### Calculated maximum atomic spin moment and density of states near the Fermi level for films with (0001) faces that contain cobalt

This table lists the maximum atomic spin moment and density of states near the Fermi level of 9 films with (0001) faces that contain cobalt. All values were calculated with PBE in FLEUR. The structures used here come from an earlier relaxation with PBEsol.

| crystal | crystal structure | film | max. spin moment of an atom (μB) | DOS within 0.2 eV of the Fermi level (states/eV per atom) |
|---|---|---|---|---|
| FeCoPt(0001) | – | 12 Å, Pt at the surface | 2.7 | 0.8 |
| Co3Cu2(0001) | – | 10 Å, Cu at the surface | 1.7 | 0.8 |
| Co(0001) | hcp | 9.9 Å | 1.8 | 0.9 |
| CoPd(0001) | – | 8 Å, Pd at the surface | 1.8 | 1.0 |
| Co3Pd2(0001) | – | 10 Å, Pd at the surface | 1.8 | 1.1 |
| Co3Ni2(0001) | – | 10 Å, Ni at the surface | 1.7 | 1.2 |
| FeCo(0001) | – | 8 Å, Fe at the surface | 2.4 | 1.2 |
| FeCo2(0001) | P-3m1 | 12.1 Å | 2.4 | 1.3 |
| Co2Rh3(0001) | – | 11 Å, Co at the surface | 2.0 | 1.6 |

Sort the crystals by the density of states near the Fermi level, and the maximum atomic spin moment shows no clear pattern.